## Calculated elastic constant C12, Debye temperature and Poisson's ratio of crystals of space group R3

Listed here are 11 crystals of space group R3 together with their elastic constant C12, Debye temperature and Poisson's ratio. All values were obtained from PBE calculations carried out in VASP 6.6.1.

| crystal | C12 (GPa) | elastic Debye temperature (K) | Poisson's ratio |
|---|---|---|---|
| Ti2GaCuO6 | 154.9 | 512.93 | 0.345 |
| Lu2AlGaO6 | 152.0 | 457.19 | 0.272 |
| Co3PdSi4 | 138.4 | 505.16 | 0.317 |
| ScIn3O6 | 135.8 | 453.06 | 0.322 |
| Mg2TiGeO6 | 133.6 | 680.47 | 0.279 |
| MgGeSn2O6 | 130.0 | 412.57 | 0.330 |
| LaGa2BiO6 | 119.6 | 409.96 | 0.285 |
| Fe2SnPbO6 | 103.7 | 358.38 | 0.332 |
| MgTiGeSnO6 | 99.7 | 486.58 | 0.268 |
| ZnCdGeSnO6 | 68.9 | 335.33 | 0.127 |
| NaLiBi2O6 | 45.8 | 399.16 | 0.232 |

The highest elastic constant C12 belongs to Ti2GaCuO6 (154.9 GPa), the lowest to NaLiBi2O6 (45.8 GPa). As a rule, though with some exceptions, the Debye temperature is higher for crystals whose elastic constant C12 is higher. Compared with Mg2TiGeO6, Lu2AlGaO6 has a higher elastic constant C12 (152.0 GPa versus 133.6 GPa) but a lower Debye temperature (457.19 K versus 680.47 K), contrary to the general pattern. Taken as a group, the 3 crystals that contain gallium average 142.2 GPa in elastic constant C12. The others average 107.0 GPa. The Debye temperature of ScIn3O6 is 453.06 K, that of Mg2TiGeO6 is 680.47 K, even though their elastic constant C12 is nearly identical (135.8 GPa and 133.6 GPa).